## Computed formation energy, band gap, effective electron mass and volume per atom across crystals that contain oxygen

Using the unnamed code with PBEsol, we obtained the formation energy, band gap, effective electron mass and volume per atom of 11 crystals that contain oxygen, listed below.

| crystal | formation energy (eV/atom) | band gap (eV) | electron mass (mₑ) | volume per atom (Å³) |
|---|---|---|---|---|
| Cu2O (Pn-3m) | -0.3813 | 0.6 | 0.95 | 12.549 |
| Na2BiSbO4 (C2) | -1.4600 | 1.0 | 0.38 | 15.169 |
| Ca2Zr2S3O3 (Fmm2) | -2.5361 | 1.3 | 0.45 | 17.651 |
| Pb4TeSO10 (Cm) | -1.2293 | 1.4 | 0.53 | 16.604 |
| Ca2Hf2S3O3 (Fmm2) | -2.5575 | 1.6 | 0.43 | 17.372 |
| Zr2TiSnO8 (Pmma) | -2.9070 | 1.9 | 0.93 | 12.026 |
| Sc2ZrPbO6 (R32) | -2.8790 | 2.4 | 0.75 | 12.621 |
| ZrSnPb2O6 (Pmm2) | -2.0007 | 2.7 | 0.35 | 14.098 |
| Na2TaNbO6 (R3) | -2.6275 | 2.7 | 0.65 | 11.882 |
| Ca2ZrSnO6 (Pmm2) | -2.7273 | 3.2 | 0.40 | 13.625 |
| ScGaB2O6 (R-3) | -2.6458 | 4.5 | 1.64 | 9.257 |

The formation energy and the band gap broadly move in opposite directions: where the formation energy is higher, the band gap is mostly smaller. The trend does not hold for ScGaB2O6 and Zr2TiSnO8. Although ScGaB2O6 has the higher formation energy (-2.6458 eV/atom versus -2.9070 eV/atom), its band gap of 4.5 eV is larger than the 1.9 eV of Zr2TiSnO8. Another counterexample comes from ZrSnPb2O6 and Ca2Hf2S3O3. Although ZrSnPb2O6 shows the higher formation energy of the two, at -2.0007 eV/atom against -2.5575 eV/atom, its band gap is larger, with 2.7 eV for ZrSnPb2O6 and 1.6 eV for Ca2Hf2S3O3. At the two ends of the formation energy range sit Cu2O, with -0.3813 eV/atom, and Zr2TiSnO8, with -2.9070 eV/atom.

With PBEsol, calculated band gaps tend to come out smaller than measured values. Some of the crystals considered here exist only on paper, and calculations like these cannot show whether all of them can be made.